# Computed maximum gap near the Fermi level and distance to the site's neighbours for point defects in crystals that contain phosphorus

For 14 point defects in crystals that contain phosphorus, the maximum gap near the Fermi level and distance to the site's neighbours were calculated with r2SCAN+D3(BJ) using the unnamed code. The results are tabulated below.

| crystal | crystal structure | defect | max. gap near the Fermi level (eV) | mean distance to neighbours (Å) |
|---|---|---|---|---|
| GaP | R-3m | Ge-doped, cell of 52 atoms | 0.93 | 2.3930 |
| AlGa3P4 | P-4m2 | Si-doped, cell of 32 atoms | 1.46 | 2.3839 |
| Al2AsP | P3m1 | C-doped, cell of 48 atoms | 1.56 | 2.0248 |
| Ga2In2As3P | R3m | Sn-doped, cell of 32 atoms | 0.46 | 2.5886 |
| Sn2AsPCl2 | Pm | 25% S | 1.61 | 2.5593 |
| AlP | zinc blende | 12.5% Br | 0.97 | 2.9596 |
| BP | wurtzite | Zn-doped, cell of 72 atoms | 0.89 | 2.1701 |
| Mg2PN3 | Cmc2_1 | 25% As | 4.04 | 1.7776 |
| CdSnP2 | I-42d | Ge-doped, cell of 40 atoms | 0.90 | 2.3437 |
| Al7GaP8 | Pm | S-doped, cell of 32 atoms | 2.05 | 2.4188 |
| GaIn3AsP3 | Cm | Cd-doped, cell of 32 atoms | 0.85 | 2.5392 |
| ZnSiP2 | I-42d | 25% Sn | 1.53 | 2.4680 |
| Al3B2AsP4 | R3m | O-doped, cell of 40 atoms | 0.61 | 2.2629 |
| AlB2PN2 | Cm | 12.5% O | 0.86 | 1.4214 |

Mg2PN3 with 25% As came out with the largest maximum gap near the Fermi level (4.04 eV), while Sn-doped Ga2In2As3P had the smallest maximum gap near the Fermi level (0.46 eV). The distance to the site's neighbours and the maximum gap near the Fermi level did not follow each other in any clear way here.